## C-axis Drude plasma energy, mean nearest-neighbour distance and c-axis product of resistivity and mean free path for crystals that contain platinum

For 13 crystals that contain platinum, unnamed-code calculations at the r2SCAN level give the c-axis Drude plasma energy, mean nearest-neighbour distance and c-axis product of resistivity and mean free path shown below.

<table>
<tr><th>crystal</th><th>c-axis Drude plasma energy (eV)</th><th>mean nearest-neighbour distance (Å)</th><th>c-axis product of resistivity and mean free path (×10⁻¹⁶ Ω m²)</th></tr>
<tr><td>SrPtAs (P6_3/mmc)</td><td>1.37</td><td>2.754</td><td>94.75</td></tr>
<tr><td>Al3NiPtRu (P4mm)</td><td>3.56</td><td>2.544</td><td>32.68</td></tr>
<tr><td>BaGa3Pt (I4mm)</td><td>4.12</td><td>2.732</td><td>22.30</td></tr>
<tr><td>MgGa3Pt (I4mm)</td><td>4.52</td><td>2.591</td><td>21.07</td></tr>
<tr><td>Pt3Re (I4/mmm)</td><td>3.85</td><td>2.743</td><td>16.03</td></tr>
<tr><td>AuPt (P4/nmm)</td><td>4.80</td><td>2.801</td><td>14.22</td></tr>
<tr><td>AgPt (I4_1/amd)</td><td>4.35</td><td>2.813</td><td>12.15</td></tr>
<tr><td>PtGe (wurtzite)</td><td>6.13</td><td>2.462</td><td>11.33</td></tr>
<tr><td>Cu2Pt (I4/mmm)</td><td>6.76</td><td>2.516</td><td>10.33</td></tr>
<tr><td>Al2Pt (CdI2 type)</td><td>7.21</td><td>2.605</td><td>9.14</td></tr>
<tr><td>PtRu5 (P-6m2)</td><td>5.88</td><td>2.623</td><td>8.09</td></tr>
<tr><td>PtIr (WC type)</td><td>7.17</td><td>2.752</td><td>3.86</td></tr>
<tr><td>Pt2Rh (I4/mmm)</td><td>7.93</td><td>2.729</td><td>3.85</td></tr>
</table>

Of all entries, Pt2Rh has the highest c-axis Drude plasma energy (7.93 eV) and SrPtAs the lowest (1.37 eV). Crystals with a larger c-axis product of resistivity and mean free path mostly have a lower c-axis Drude plasma energy. Cu2Pt and PtRu5 break the pattern. The c-axis product of resistivity and mean free path of Cu2Pt is larger (10.33 ×10⁻¹⁶ Ω m² against 8.09 ×10⁻¹⁶ Ω m²), but its c-axis Drude plasma energy is higher (6.76 eV against 5.88 eV).